Films that contain hafnium: work function and density of states near the Fermi level

Here we look at 6 films that contain hafnium. For each of them the table gives the work function and density of states near the Fermi level, calculated with PW91 in VASP 6.6.1. These calculations start from structures that had been relaxed with PBEsol, not with the method used for the values themselves.

```
crystal,crystal structure,film,work function (eV),DOS within 0.2 eV of the Fermi level (states/eV per atom)
ZrHfC2(110),P4/mmm,9.3 Å,4.046,0.1
HfTiN2(010),Pmmn,8.8 Å,2.410,0.4
ZrHfN2(110),P4/mmm,4.5 Å,2.779,0.5
HfNi2Si2(100),I4/mmm,3.7 Å,4.458,0.6
HfWTe8(100),P422,6.5 Å,4.673,0.7
HfSi(001),Pnma,7.8 Å,4.059,0.8
```

If we compare the work function with the density of states near the Fermi level, we see a general tendency for a larger work function to come with a higher density of states near the Fermi level. ZrHfC2(110) and HfTiN2(010) are one example that goes against this tendency. ZrHfC2(110) has the larger work function (4.046 eV against 2.410 eV), but its density of states near the Fermi level is lower: 0.1 states/eV per atom against 0.4 states/eV per atom. A similar work function does not mean a similar density of states near the Fermi level. ZrHfC2(110) (4.046 eV) and HfSi(001) (4.059 eV) show this, with densities of states near the Fermi level of 0.1 states/eV per atom and 0.8 states/eV per atom.